**Point defects in crystals that contain sulfur: calculated change in volume per atom, substitution energy and distance to the site's neighbours**

Calculations with PET-OMat-S+D3(BJ), carried out in UPET, provide the change in volume per atom, substitution energy and distance to the site's neighbours of the 12 point defects in crystals that contain sulfur listed below.

| crystal | crystal structure | defect | change in volume (%) | substitution energy (eV) | mean distance to neighbours (Å) |
|---|---|---|---|---|---|
| HfSeS | P3m1 | V-doped, cell of 27 atoms | −2.23 | 2.7 | 2.4948 |
| Al2SeS | P-6m2 | N-doped, cell of 32 atoms | −2.18 | 1.4 | 1.8726 |
| ZrHf2SeS5 | P3m1 | Cl-doped, cell of 36 atoms | −1.01 | −1.0 | 2.6421 |
| ZrSn2Se5S | P3m1 | In-doped, cell of 36 atoms | −0.36 | 0.4 | 2.7386 |
| ZrHf3Se3S5 | Cm | Sc-doped, cell of 24 atoms | −0.27 | 0.3 | 2.6052 |
| Hf2TiSe3S3 | P3m1 | Cl-doped, cell of 36 atoms | −0.02 | −1.1 | 2.5960 |
| SnSeS | P3m1 | Sb-doped, −1.2% biaxial strain in the (0001) plane, cell of 27 atoms | 0.85 | 1.7 | 2.8957 |
| CdS | wurtzite | As-doped, cell of 36 atoms | 0.91 | 2.2 | 2.5491 |
| GaIn3Se2S2 | P3m1 | Pb-doped, −3% biaxial strain in the (0001) plane, cell of 32 atoms | 1.04 | 1.1 | 3.0508 |
| ZrSeS | P3m1 | I-doped, cell of 27 atoms | 1.06 | −0.2 | 2.9606 |
| Y2MgS4 | spinel | Pb-doped, cell of 28 atoms | 1.29 | 5.0 | 2.8341 |
| W3MoSe4S4 | P3m1 | Bi-doped, cell of 36 atoms | 1.95 | 2.5 | 2.8456 |

At 1.95 %, the change in volume per atom of Bi-doped W3MoSe4S4 is the largest in this set. That of V-doped HfSeS, at −2.23 %, is the smallest. In general, crystals with a larger change in volume per atom also have a larger distance to the site's neighbours, although the relation is not strict.

One exception is As-doped CdS, compared with In-doped ZrSn2Se5S. Although the change in volume per atom of As-doped CdS is larger (0.91 % against −0.36 %), its distance to the site's neighbours (2.5491 Å) is smaller than that of In-doped ZrSn2Se5S (2.7386 Å). The comparison of Bi-doped W3MoSe4S4 with Pb-doped GaIn3Se2S2 also runs counter to the tendency, since Bi-doped W3MoSe4S4 has a larger change in volume per atom than Pb-doped GaIn3Se2S2, 1.95 % against 1.04 %, but its distance to the site's neighbours of 2.8456 Å is smaller than the 3.0508 Å found for Pb-doped GaIn3Se2S2. Separating the 4 crystals that contain hafnium from the rest gives mean changes in volume per atom of −0.88 % and 0.57 %, respectively.